## Maximum atomic spin moments in crystals of space group Fm-3m

Calculations with r2SCAN in GPAW 26.7.0 gave the maximum atomic spin moments of 13 crystals of space group Fm-3m. The table shows the results. The mean atomic mass is not a calculated result. It follows from the formula.

| crystal | max. spin moment of an atom (μB) | mean atomic mass (u) |
|---|---|---|
| FeCu2H6 | 1.4 | 21.0 |
| TiCoF6 | 2.7 | 27.6 |
| Mn3Si | 1.7 | 48.2 |
| Li6VBr8 | 2.6 | 48.8 |
| Sr2FeWO6 | 3.8 | 51.1 |
| RbIn2MoF6 | 2.5 | 52.5 |
| Fe7Co | 2.9 | 56.2 |
| Fe7Ru | 3.0 | 61.5 |
| NiWPb2O6 | 1.7 | 75.3 |
| Co7Pt | 2.0 | 76.0 |
| Tl2MoCl6 | 1.7 | 79.7 |
| La2MnAlSe6 | 3.7 | 83.4 |
| Cs2MoBr6 | 1.8 | 93.5 |

The mean atomic mass and the maximum atomic spin moment show no clear relation in this table. The maximum atomic spin moment is largest for Sr2FeWO6, at 3.8 μB. It is smallest for FeCu2H6, at 1.4 μB.